### Calculated formation energy, mean nearest-neighbour distance and density of crystals that contain oxygen

For 10 crystals that contain oxygen, the table gives the formation energy, mean nearest-neighbour distance and density as MACE-MPA-0+D3(BJ) calculations in MACE yield them. The formula alone determines the mean atomic mass, so this column is not a calculated result.

| crystal | structure | formation energy (eV/atom) | mean nearest-neighbour distance (Å) | density (g/cm³) | mean atomic mass (u) |
|---|---|---|---|---|---|
| HfGeO4 | Cmmm | -2.755 | 1.9408 | 7.91 | 52.5 |
| Ba2TaBiO6 | C2/m | -2.775 | 2.1858 | 7.88 | 76.1 |
| Y2ZrHgO6 | P2_1/c | -2.960 | 2.1192 | 6.39 | 56.6 |
| BaCaTi2O6 | I-42m | -3.309 | 2.1053 | 5.05 | 36.9 |
| Sr3SO2 | P-3m1 | -2.668 | 2.6825 | 4.51 | 54.5 |
| Y2ScAlO6 | P-6m2 | -3.601 | 2.0149 | 4.51 | 34.6 |
| CaZrO3 | Cmcm | -3.467 | 2.1657 | 4.48 | 35.9 |
| Mg3ZnO4 | C2/m | -2.605 | 2.1044 | 4.44 | 25.3 |
| MgSiAs2O8 | Amm2 | -1.844 | 1.7380 | 3.97 | 27.5 |
| ScAlO3 | P6_3/mmc | -3.499 | 1.9161 | 3.83 | 24.0 |

On the whole, the density grows with the mean atomic mass: where the mean atomic mass is higher, the density is mostly higher too. Compare Y2ZrHgO6 with HfGeO4: the mean atomic mass of Y2ZrHgO6, 56.6 u, exceeds that of HfGeO4, 52.5 u, yet the density of Y2ZrHgO6, 6.39 g/cm³, is lower than the 7.91 g/cm³ of HfGeO4.

Y2ZrHgO6 has heavier atoms than HfGeO4 and is still the less dense crystal. Each atom occupies 14.7 Å³ on average, compared with 11.0 Å³, and this accounts for the difference. At the top of the range in density stands HfGeO4 with 7.91 g/cm³. At the bottom stands ScAlO3 with 3.83 g/cm³.